## Mean nearest-neighbour distance, transverse speed of sound, Poisson's ratio and minimum optical phonon frequency of crystals that contain germanium

For each of 12 crystals that contain germanium, the table shows the mean nearest-neighbour distance, transverse speed of sound, Poisson's ratio and minimum optical phonon frequency. These figures were computed with MACE-MPA-0, using MACE.

| crystal | mean nearest-neighbour distance (Å) | transverse speed of sound (km/s) | Poisson's ratio | min. optical phonon at Γ (cm⁻¹) |
|---|---|---|---|---|
| Al4GeO8 (C2/m) | 1.81 | 4.97 | 0.2632 | 157 |
| ZrGeO4 (I-4m2) | 1.95 | 3.30 | 0.3540 | 131 |
| Ni2SiGe (Pmn2_1) | 2.32 | 3.00 | 0.3119 | 119 |
| Ge3Sn3N8 (Imm2) | 2.01 | 3.75 | 0.2816 | 105 |
| Ni3IrSiGe3 (Pm) | 2.37 | 2.58 | 0.3110 | 92 |
| Ta6SiGe (Pm-3) | 2.60 | 2.61 | 0.3139 | 83 |
| NiPdGe2 (Pmn2_1) | 2.44 | 2.28 | 0.3350 | 78 |
| Pd2PtRuGe4 (Pm) | 2.50 | 2.15 | 0.3408 | 73 |
| Ti2Pt2SiGe (Pmn2_1) | 2.52 | 2.77 | 0.3156 | 72 |
| Ti3PdSi2Ge2 (Pm) | 2.55 | 2.42 | 0.3525 | 70 |
| WSiGe (P4mm) | 2.62 | 3.77 | 0.2177 | 70 |
| HoOs2Ge2 (I4/mmm) | 2.62 | 2.12 | 0.3313 | 66 |

As a rule here, the mean nearest-neighbour distance is smaller in crystals whose minimum optical phonon frequency is higher. Not every crystal fits. Ta6SiGe has the higher minimum optical phonon frequency (83 cm⁻¹, against 73 cm⁻¹ for Pd2PtRuGe4) but the larger mean nearest-neighbour distance (2.60 Å, against 2.50 Å).